For 14 crystals that contain indium we compute the Young's modulus, Debye temperature and longitudinal speed of sound with PBEsol in VASP. The table gives the values.

| crystal | structure | Young's modulus (GPa) | elastic Debye temperature (K) | longitudinal speed of sound (km/s) |
|---|---|---|---|---|
| AlInB2N4 | P3m1 | 201.5 | 621.8 | 8.0 |
| Al3GaIn2N6 | P3m1 | 216.4 | 576.1 | 7.3 |
| AlInO3 | Imma | 268.3 | 628.9 | 7.3 |
| YScIn2N4 | Pmmm | 279.3 | 574.9 | 6.9 |
| AlIn3O6 | R3 | 202.2 | 499.2 | 6.5 |
| Li3InCo2O6 | C2/m | 150.2 | 522.8 | 6.2 |
| Ga2In2AsP3 | Amm2 | 97.6 | 328.6 | 5.1 |
| InAsO3 | R3m | 64.1 | 288.8 | 4.7 |
| AlInAs2 | Pmn2_1 | 83.4 | 295.0 | 4.7 |
| Al3GaIn2Sb6 | P3m1 | 63.7 | 236.3 | 4.1 |
| AlInTe2 | I4/mcm | 46.3 | 195.0 | 3.1 |
| InSe | Pnnm | 49.0 | 197.7 | 3.1 |
| In2IBr | Amm2 | 25.1 | 137.5 | 2.5 |
| InTlAg2I4 | I422 | 24.3 | 121.9 | 2.3 |

The largest value of the longitudinal speed of sound belongs to AlInB2N4 (8.0 km/s) and the smallest to InTlAg2I4 (2.3 km/s). In most cases a higher longitudinal speed of sound comes with a higher Debye temperature. A comparison of AlInB2N4 and AlInO3 runs against this tendency. AlInB2N4 has the higher longitudinal speed of sound of the two (8.0 km/s against 7.3 km/s), while its Debye temperature (621.8 K) is lower than that of AlInO3 (628.9 K). The mean longitudinal speed of sound is 7.4 km/s among the 3 crystals that contain nitrogen and 4.5 km/s among the others.